**The change in volume per atom and distance to the site's neighbours of point defects in crystals that contain fluorine, calculated**

The table gives change in volume per atom and distance to the site's neighbours for 9 point defects in crystals that contain fluorine, calculated with MACE-MPA-0 in MACE.

| crystal | crystal structure | defect | change in volume (%) | mean distance to neighbours (Å) |
|---|---|---|---|---|
| AlF3 | ReO3 type | 25% Zn | 10.1 | 1.9986 |
| CdPtF6 | R-3 | Sn-doped, cell of 32 atoms | 4.8 | 2.0014 |
| Rb2KCrF6 | Fm-3m | In-doped, cell of 40 atoms | 2.5 | 2.0952 |
| Cs2Tl2Cl3F3 | R3m | Si-doped, cell of 30 atoms | 8.4 | 2.1843 |
| MgF2 | Imma | Bi-doped, cell of 24 atoms | 1.5 | 2.2733 |
| HfTeF2 | P4/mmm | Bi-doped, cell of 32 atoms | 3.6 | 2.3207 |
| CaF2 | fluorite | 12.5% Nb | −0.1 | 2.3716 |
| Rb2KGaF6 | Fm-3m | Na-doped, cell of 40 atoms | −2.7 | 2.4577 |
| NaYF4 | R-3m | 6.25% O | −0.3 | 2.6202 |

The smallest distance to the site's neighbours is that of AlF3 with 25% Zn, 1.9986 Å. The largest is that of NaYF4 with 6.25% O, 2.6202 Å. As a rule, though with exceptions, a crystal with a larger change in volume per atom here has a smaller distance to the site's neighbours. Not every pair follows the tendency. Si-doped Cs2Tl2Cl3F3 has a larger change in volume per atom than Sn-doped CdPtF6 (8.4 % and 4.8 %), but its distance to the site's neighbours is larger (2.1843 Å and 2.0014 Å).